# Crystals that contain yttrium, calculated density and band gap

This table holds calculated density and band gap for 8 crystals that contain yttrium. The calculations used PW91 and were run in SIESTA.

```
crystal	structure	density (g/cm³)	band gap (eV)
YRh	CsCl type	7.91	0.000
YCu5	P6/mmm	7.57	0.000
YPd2B2C	I4/mmm	7.21	0.000
YZn2Cu	Heusler	7.07	0.000
YAlIn2N4	R-3m	6.67	1.145
YAlIn2N4	Cmmm	6.67	0.185
Y2BiSbO7	Imma	6.53	2.250
Y4NbBi2SbO14	C2/m	6.42	1.944
```

The density ranges from 6.42 g/cm³ for Y4NbBi2SbO14 to 7.91 g/cm³ for YRh. The band gap and the density tend to move in opposite directions in this table. The tendency does not hold for Y2BiSbO7 and Y4NbBi2SbO14. Here Y2BiSbO7 has the larger band gap, 2.250 eV against 1.944 eV, but a higher density, 6.53 g/cm³ against 6.42 g/cm³.

The band gaps here come from PW91. They are usually smaller than measured values.